For each of 10 films with (001) faces, the workflow calculated the work function and surface energy with PBE, using Quantum ESPRESSO 7.5. The results are collected in the following table.

| crystal | crystal structure | film | work function (eV) | surface energy (J/m²) |
|---|---|---|---|---|
| WMo6(001) | C2/m | 5.2 Å | 3.755 | 3.1 |
| VC(001) | rock salt | 16.6 Å | 4.244 | 1.2 |
| Cu2Sb(001) | P4/nmm | 18.4 Å | 4.404 | 0.5 |
| TaNb2C3(001) | I4/mmm | 6.7 Å | 3.423 | 1.5 |
| BaZn2(001) | Imma | 4.1 Å | 2.341 | 0.5 |
| CoTe2(001) | Pnnm | 9.8 Å | 4.682 | 0.5 |
| NiRuSiGe(001) | P2_1 | 9.5 Å | 4.660 | 1.5 |
| Au2Pd(001) | I4/mmm | 18.1 Å | 5.222 | 1.0 |
| Al2Ni(001) | Immm | 4.0 Å | 4.141 | 1.5 |
| AlCu5(001) | P2/m | 19.0 Å | 4.892 | 1.4 |

The values for surface energy and work function appear unrelated in this table.